Table of minimum direct gap and formation energy for crystals of space group P2_1/c

This table gathers calculated minimum direct gap and formation energy for 8 crystals of space group P2_1/c. The calculations were done in CP2K 2026.2 with PBE. The column with the mean atomic mass needs no calculation, since the formula fixes it.

```
crystal    minimum direct gap (eV)  mean atomic mass (u)  formation energy (eV/atom)
HfSnO4                        2.17                 60.20                     -2.4932
IrAs2                         0.95                114.02                     -0.4206
ZnP2                          0.74                 42.44                     -0.2890
TiGeO4                        1.41                 30.75                     -2.2163
Y2Si2O7                       5.04                 31.45                     -3.2621
CaLa2SnO6                     3.90                 53.26                     -2.7389
La2LuYO6                      4.76                 63.77                     -3.4420
Y2ZrZnO6                      2.79                 43.04                     -3.0518
```

The largest minimum direct gap belongs to Y2Si2O7 (5.04 eV). The smallest minimum direct gap belongs to ZnP2 (0.74 eV). On the whole, the formation energy goes down as the minimum direct gap goes up: where the minimum direct gap is larger, the formation energy tends to be lower. Not every pair fits. Y2Si2O7 has a minimum direct gap of 5.04 eV and La2LuYO6 one of 4.76 eV, so the minimum direct gap of Y2Si2O7 is larger, but the formation energy of Y2Si2O7 is higher: -3.2621 eV/atom, compared with -3.4420 eV/atom for La2LuYO6.